Point defects in crystals that contain tin compared by maximum atomic spin moment and maximum gap near the Fermi level

Here are 7 point defects in crystals that contain tin, each with its maximum atomic spin moment and maximum gap near the Fermi level as calculated by WC. The calculations were run in GPAW 26.7.0. The atomic positions and cell shapes come from an earlier relaxation with PBE, a different method from the one used for the values themselves.

```
crystal,crystal structure,defect,max. spin moment of an atom (μB),max. gap near the Fermi level (eV)
Ba2ZrSnO6,P4/mmm,"Zr vacancy, cell of 39 atoms",0.27,3.06
HfSi2SnO8,I-4m2,25% B,0.14,1.96
Cs2SnI3Br3,Fmm2,16.7% S,0.30,1.95
Na6Sn2S7,C2/c,"In-doped, cell of 30 atoms",0.14,1.84
HfSnPb2O6,Amm2,16.7% N,0.27,1.25
SnSiO4,P2_1,"P-doped, cell of 24 atoms",0.31,1.18
ZnSnS2,–,"11.1% In, sheet",0.13,0.95
```

No crystal here exceeds the Zr vacancy in Ba2ZrSnO6 in maximum gap near the Fermi level, which reaches 3.06 eV, and none falls below ZnSnS2 with 11.1% In, at 0.95 eV. Among these crystals, no consistent link between the maximum gap near the Fermi level and the maximum atomic spin moment stands out. Compare HfSi2SnO8 with 25% B and Cs2SnI3Br3 with 16.7% S. Their maximum gap near the Fermi level hardly differs, at 1.96 eV and 1.95 eV, while their maximum atomic spin moment is clearly apart, at 0.14 μB and 0.30 μB.